Crystals of space group Fm-3m that contain cobalt: net spin moments per atom

Calculations with PBE in FLEUR give the net spin moments per atom shown here. The set holds 6 crystals of space group Fm-3m that contain cobalt. Unlike the other values, the mean atomic mass is not computed. It is read off the formula.

| crystal | net moment per atom (μB) | mean atomic mass (u) |
|---|---|---|
| RbKCo2F6 | 0.00 | 36 |
| K2CoAgF6 | 0.31 | 36 |
| Ba2CoMoO6 | 0.30 | 53 |
| Fe3Co | 2.33 | 57 |
| MnFeCo6 | 1.72 | 58 |
| FeCo3 | 1.98 | 58 |

Compare the two ends. Fe3Co shows the largest net spin moment per atom, 2.33 μB. RbKCo2F6 shows the smallest net spin moment per atom, 0.00 μB. Crystals with a larger net spin moment per atom mostly have a higher mean atomic mass as well. The trend is not strict. One exception is Fe3Co compared with MnFeCo6. The net spin moment per atom of Fe3Co is larger (2.33 μB against 1.72 μB). Its mean atomic mass, 57 u, is still lower than the 58 u of MnFeCo6. Split the table in two. The 3 crystals that contain iron average 2.01 μB in net spin moment per atom, the others 0.20 μB.